Work function and mean nearest-neighbour distance across a set of films that contain zinc

The workflow computed work function and mean nearest-neighbour distance for 10 films that contain zinc. It used LDA as the method and GPAW 26.7.0 as the program. The results are collected in the following table.

```
crystal	crystal structure	film	work function (eV)	mean nearest-neighbour distance (Å)
LiZn(001)	Fd-3m	8.9 Å	3.459	2.531
NaZn2Ga2(100)	I4/mmm	7.9 Å	3.946	2.584
Na2ZnAlSi2(100)	–	8 Å, Zn at the surface	4.025	2.640
CaZnBeGe2(100)	P4/nmm	8.1 Å	4.194	2.475
ZnCu(11-20)	R-3m	7.8 Å	4.371	2.455
ZnGaNiBi(11-20)	P3m1	6.1 Å	4.723	2.418
ZnPd(11-20)	R-3m	8.5 Å	4.872	2.518
MnZnTe2(001)	Pnnm	4.2 Å	5.135	2.693
ZnGeAs2(110)	I-42d	5.9 Å	5.197	2.391
Zn2Pb3S5(001)	–	15 Å, Zn at the surface	5.652	2.580
```

No clear tendency links the work function to the mean nearest-neighbour distance in these data. The work function ranges from 3.459 eV for LiZn(001) to 5.652 eV for Zn2Pb3S5(001).